## Crystals of three elements compared by Fermi velocities

Below are Fermi velocities of 13 crystals of three elements, calculated with TPSS using VASP. The structures were relaxed with PBEsol beforehand. Only the mean atomic mass is not a calculated value. It follows from the formula.

| crystal | structure | mean Fermi velocity (×10⁵ m/s) | mean atomic mass (u) |
|---|---|---|---|
| InFeCo2 | Heusler | 5.9 | 72 |
| Cu2IN | C2 | 3.4 | 67 |
| Ta2GeTe | Imm2 | 3.8 | 141 |
| GaInBi2 | P-4m2 | 6.4 | 151 |
| Co2NiCu | I4/mmm | 2.8 | 60 |
| TaNbW2 | Pmmm | 6.9 | 160 |
| VAlGe2 | R3m | 2.3 | 56 |
| Mn2SeS | P3m1 | 1.6 | 55 |
| Cu2PI | R-3m | 6.5 | 71 |
| Cu2BrN | C2 | 2.2 | 55 |
| GaTlBi2 | P-4m2 | 6.4 | 173 |
| Mn2FePd | P4/mmm | 2.9 | 68 |
| Hf2SiO | R-3m | 3.8 | 100 |

Where the Fermi velocity is higher, the mean atomic mass is mostly higher as well. Compare Cu2PI and Ta2GeTe: the Fermi velocity of Cu2PI is higher (6.5 ×10⁵ m/s against 3.8 ×10⁵ m/s), while its mean atomic mass is lower (71 u against 141 u). The highest Fermi velocity belongs to TaNbW2 (6.9 ×10⁵ m/s) and the lowest to Mn2SeS (1.6 ×10⁵ m/s).